**Computed Fermi velocity and mean nearest-neighbour distance for crystals that contain magnesium**

Calculated with r2SCAN-L in VASP, the Fermi velocity and mean nearest-neighbour distance of 8 crystals that contain magnesium are summarized in the following table. Only the mean atomic mass is derived from the formula, not from the calculations.

| crystal | structure | mean atomic mass (u) | mean Fermi velocity (×10⁵ m/s) | mean nearest-neighbour distance (Å) |
|---|---|---|---|---|
| MgScZn2 | Heusler | 50 | 7.141 | 2.828 |
| MgScAu2 | Heusler | 116 | 7.048 | 2.890 |
| YMg3 | Fm-3m | 40 | 6.449 | 3.137 |
| CaMg3 | Fm-3m | 28 | 6.287 | 3.194 |
| LaMg3 | Fm-3m | 53 | 5.810 | 3.221 |
| SrMg3 | Fm-3m | 40 | 5.346 | 3.296 |
| MgScAg2 | Heusler | 71 | 5.045 | 2.912 |
| MgScCu2 | Heusler | 49 | 5.041 | 2.750 |

The Fermi velocity ranges from 5.041 ×10⁵ m/s for MgScCu2 to 7.141 ×10⁵ m/s for MgScZn2. The Fermi velocity and the mean nearest-neighbour distance do not appear to be related in any systematic way here. For MgScCu2 5.041 ×10⁵ m/s, MgScAg2 5.045 ×10⁵ m/s, MgScAu2 7.048 ×10⁵ m/s, each step down the group raises the Fermi velocity.